This page collects calculated volume per atom and maximum atomic spin moment for 6 crystals that contain titanium. The calculations used WC in GPAW 26.7.0. Note on the mass column: these values come from the formulas, not from the calculations.

```
crystal,structure,volume per atom (Å³),mean atomic mass (u),max. spin moment of an atom (μB)
TiAlFe2,Heusler,12.1,47,0.569
TiCo,CsCl type,12.8,53,0.688
TiCu,CsCl type,14.1,56,0.483
TiNiF6,Fm-3m,14.2,28,1.730
TiAl5,R32,16.1,30,0.000
TiCuMo,half-Heusler,17.3,69,1.005
```

Of all entries, TiNiF6 has the largest maximum atomic spin moment, 1.730 μB. TiAl5 has the smallest one, 0.000 μB. We see no clear pattern between volume per atom and maximum atomic spin moment in this set. TiCu and TiNiF6 have nearly the same volume per atom, 14.1 Å³ and 14.2 Å³. Their maximum atomic spin moment differs clearly: 0.483 μB against 1.730 μB.